Calculations with r2SCAN in the unnamed plane-wave code supplied the mean nearest-neighbour distance and density for the 14 crystals with the rock-salt structure listed here. Unlike the other columns, the mean atomic mass was not calculated but derived from each formula.

| crystal | mean nearest-neighbour distance (Å) | density (g/cm³) | mean atomic mass (u) |
|---|---|---|---|
| AlP | 2.52 | 2.994 | 28.98 |
| InSi | 2.80 | 5.424 | 71.45 |
| CsH | 3.19 | 3.426 | 66.96 |
| PbS | 2.99 | 7.453 | 119.63 |
| PbO | 2.61 | 10.451 | 111.60 |
| GeC | 2.17 | 6.862 | 42.32 |
| SiPb | 2.91 | 7.949 | 117.64 |
| GaSb | 2.87 | 6.718 | 95.74 |
| ZrB | 2.46 | 5.721 | 51.02 |
| VB | 2.13 | 5.273 | 30.88 |
| VO | 2.08 | 6.178 | 33.47 |
| LuSe | 2.80 | 9.576 | 126.97 |
| NbB | 2.30 | 7.036 | 51.86 |
| PbSe | 3.09 | 8.061 | 143.09 |

Of all the entries, PbO shows the highest density and AlP the lowest: 10.451 g/cm³ against 2.994 g/cm³. There is a general tendency for the density to be higher where the mean atomic mass is higher. One departure from the rule concerns InSi and GeC. Although InSi has the higher mean atomic mass (71.45 u, compared with 42.32 u), its density of 5.424 g/cm³ is lower than the 6.862 g/cm³ of GeC. The lower density of InSi compared with GeC follows entirely from the space its atoms occupy: 21.876 Å³ per atom, against 10.242 Å³. This outweighs their greater mass. For the 4 members of the table that contain lead, the mean density comes to 8.479 g/cm³. The other crystals reach a mean of 5.921 g/cm³.